## Results of a calculation of substitution energy, maximum gap near the Fermi level and change in volume per atom for point defects in crystals that contain selenium

The table below lists the substitution energy, maximum gap near the Fermi level and change in volume per atom of 12 point defects in crystals that contain selenium, all of which were calculated with r2SCAN in the unnamed code.

| crystal | crystal structure | defect | substitution energy (eV) | max. gap near the Fermi level (eV) | change in volume (%) |
|---|---|---|---|---|---|
| Mg2ZnCdSe4 | I-42m | I-doped, cell of 32 atoms | 1.961 | 2.1 | 3.16 |
| ZnAg2GeSe4 | I-4 | Sn-doped, cell of 40 atoms | -0.291 | 0.6 | 1.22 |
| Mo3Se4 | R-3 | I-doped, cell of 28 atoms | 0.024 | 1.3 | 1.00 |
| Mg2GaCuSe4 | I-42m | Cl-doped, cell of 40 atoms | 0.431 | 0.6 | 0.95 |
| Sc2Ge2Te4Se | Cm | Zn-doped, cell of 36 atoms | 3.093 | 0.8 | 0.32 |
| Mg3Zn3SeS5 | P3m1 | Li-doped, cell of 36 atoms | 0.532 | 2.6 | -0.04 |
| Ga2SeS2 | I4_1md | Al-doped, cell of 30 atoms | -0.961 | 2.9 | -0.15 |
| Al3CuP2Se2 | P-4m2 | S-doped, cell of 32 atoms | 0.644 | 0.9 | -0.44 |
| Pb5Te3Se2 | R-3m | In-doped, cell of 30 atoms | 0.694 | 0.4 | -0.99 |
| InCuSe2 | I-42d | Li-doped, cell of 40 atoms | -0.217 | 0.3 | -1.26 |
| Zn3Ga2Se6 | R3 | B-doped, cell of 33 atoms | 3.457 | 1.5 | -2.24 |
| Sb4Te4SeS | P1 | As-doped, cell of 30 atoms | 0.571 | 0.5 | -2.65 |

Sorting the crystals by change in volume per atom does not bring their substitution energy into any recognizable order. The substitution energy spans a range from -0.961 eV for Al-doped Ga2SeS2 up to 3.457 eV for B-doped Zn3Ga2Se6.

Each defect is taken as neutral, and its energy is counted for atoms exchanged with the pure elements.